## Crystals of four elements: formation energy, effective electron mass and minimum direct gap

Listed in this table are 8 crystals of four elements, together with their formation energy, effective electron mass and minimum direct gap. All values were calculated with r2SCAN using GPAW.

```
crystal      structure  formation energy (eV/atom)  electron mass (mₑ)  minimum direct gap (eV)
LiIn3As2Se2      P-4m2                       -0.72                 0.1                      0.8
SnPb2Te2Se          Cm                       -0.46                 0.2                      0.6
ZnAg2GeS4        I-42m                       -0.47                 0.2                      1.0
HfGeSO2         P4/mmm                       -1.80                 0.2                      1.2
ZrHfSn2S8         C2/m                       -1.12                 0.3                      0.7
Ba3SrSn2O8        Amm2                       -2.59                 0.4                      3.4
CsZnAs3O6           R3                       -1.40                 0.9                      3.6
YTi2AuO6        Pmn2_1                       -2.81                 2.1                      1.6
```

The formation energy ranges from -2.81 eV/atom for YTi2AuO6 to -0.46 eV/atom for SnPb2Te2Se. In general, a larger minimum direct gap is accompanied by a lower formation energy, though the relation is not strict.

An exception is found in ZnAg2GeS4 and ZrHfSn2S8. The minimum direct gap of ZnAg2GeS4 is larger (1.0 eV against 0.7 eV), but its formation energy, at -0.47 eV/atom, is higher than that of ZrHfSn2S8, at -1.12 eV/atom. The same irregularity appears in the comparison of CsZnAs3O6 with YTi2AuO6. Here the minimum direct gap of CsZnAs3O6 (3.6 eV) is larger than that of YTi2AuO6 (1.6 eV), and yet the formation energy of CsZnAs3O6 is higher, -1.40 eV/atom against -2.81 eV/atom. The mean formation energy is -2.15 eV/atom for the 4 crystals that contain oxygen, as against -0.69 eV/atom for the rest of the table. These calculations leave open whether every crystal listed can be synthesised. Several of them exist only on paper.